We calculated the density of states near the Fermi level and work function of 15 films with (100) faces with LDA in CP2K 2026.2. The results are collected in the table below. Before these calculations, the structures had been relaxed with PBEsol, which is a different method.

| crystal | crystal structure | film | DOS within 0.2 eV of the Fermi level (states/eV per atom) | work function (eV) |
|---|---|---|---|---|
| CoNiSi4(100) | Pmmn | 5.7 Å | 0.501 | 5.1 |
| MoSi2(100) | I4/mmm | 6.4 Å | 0.698 | 5.0 |
| Ni3Sn(100) | Pmmn | 4.2 Å | 1.480 | 4.9 |
| Ag3Sn(100) | Pmmn | 9.5 Å | 0.265 | 4.8 |
| VMoC(100) | I-4m2 | 6.2 Å | 0.904 | 4.8 |
| Ni2SiGe(100) | Pmn2_1 | 8.4 Å | 0.473 | 4.7 |
| NiGe(100) | Pnma | 10.7 Å | 0.443 | 4.7 |
| Si3GeC2(100) | I-4m2 | 6.5 Å | 0.196 | 4.6 |
| ZrCoNiSi2(100) | I-4m2 | 3.7 Å | 0.665 | 4.6 |
| Al2Ni(100) | C2/m | 18.9 Å | 0.416 | 4.5 |
| Ga3SbS4(100) | I4/mmm | 13.5 Å | 0.371 | 4.4 |
| NaFe2Sb2(100) | I4/mmm | 3.5 Å | 0.556 | 4.3 |
| TiSiGe(100) | C2/m | 20.6 Å | 0.332 | 4.3 |
| FeCo(100) | Cmmm | 4.2 Å | 1.427 | 3.6 |
| Mn2Fe3(100) | C2/m | 5.7 Å | 1.446 | 3.4 |

- Among these crystals, the density of states near the Fermi level ranges from 0.196 states/eV per atom for Si3GeC2(100) to 1.480 states/eV per atom for Ni3Sn(100).
- There is no clear trend linking the work function to the density of states near the Fermi level in this set of crystals.
- If we take the 3 crystals that contain iron, their average density of states near the Fermi level is 1.143 states/eV per atom. The remaining crystals average 0.562 states/eV per atom.